## Results for crystals with the rock-salt structure: lattice parameter a and density

For 13 crystals with the rock-salt structure, the table gives the lattice parameter a and density as we calculate them with rVV10, using VASP. The column of mean atomic masses needs no calculation, since the formula fixes it.

| crystal | mean atomic mass (u) | a (Å) | density (g/cm³) |
|---|---|---|---|
| TaC | 96.48 | 4.51 | 13.958 |
| HfC | 95.25 | 4.68 | 12.356 |
| PtSi | 111.58 | 5.11 | 11.092 |
| CdO | 64.20 | 4.80 | 7.720 |
| PbTe | 167.40 | 6.61 | 7.702 |
| SnO | 67.35 | 5.15 | 6.551 |
| NiO | 37.35 | 4.24 | 6.496 |
| ZrC | 51.62 | 4.74 | 6.433 |
| GeTe | 100.11 | 6.10 | 5.856 |
| VC | 31.48 | 4.19 | 5.699 |
| GeSe | 75.80 | 5.74 | 5.313 |
| TiC | 29.94 | 4.36 | 4.803 |
| GeS | 52.34 | 5.51 | 4.168 |

Crystals with a larger lattice parameter a mostly have a higher mean atomic mass as well. GeS and TaC go against this tendency. The lattice parameter a of GeS is larger (5.51 Å against 4.51 Å), yet its mean atomic mass is lower (52.34 u against 96.48 u). Likewise, GeSe shows the larger lattice parameter a (5.74 Å, compared with 5.11 Å for PtSi), while its mean atomic mass is lower: 75.80 u against 111.58 u for PtSi.